What you see in the table are the lattice parameter b and formation energy of 7 crystals of space group Fdd2, calculated with AM05 using SIESTA. The column with the mean atomic mass needs no calculation at all. You can read it off the formula.

```
crystal	mean atomic mass (u)	b (Å)	formation energy (eV/atom)
VGeSn	80.76	9.0350	0.02
VSiGe	50.55	8.5184	-0.39
SrSbBr	96.43	10.3903	-1.01
CaSbBr	80.58	11.6367	-0.90
VAlGe	50.18	8.6451	-0.29
BaSbBr	113.00	10.4138	-1.10
VGaGe	64.43	8.5800	-0.25
```

Of all the crystals here, CaSbBr has the largest lattice parameter b, at 11.6367 Å, and VSiGe has the smallest, at 8.5184 Å. The mean atomic mass and the lattice parameter b mostly go up together here. Where the mean atomic mass is higher, the lattice parameter b is usually larger too. One pair that breaks the pattern is SrSbBr and CaSbBr. The mean atomic mass of SrSbBr is 96.43 u and that of CaSbBr is 80.58 u, yet the lattice parameter b of SrSbBr, 10.3903 Å, is smaller than the 11.6367 Å of CaSbBr. VGeSn and CaSbBr have nearly the same mean atomic mass, 80.76 u and 80.58 u, but their lattice parameter b differs clearly: 9.0350 Å against 11.6367 Å.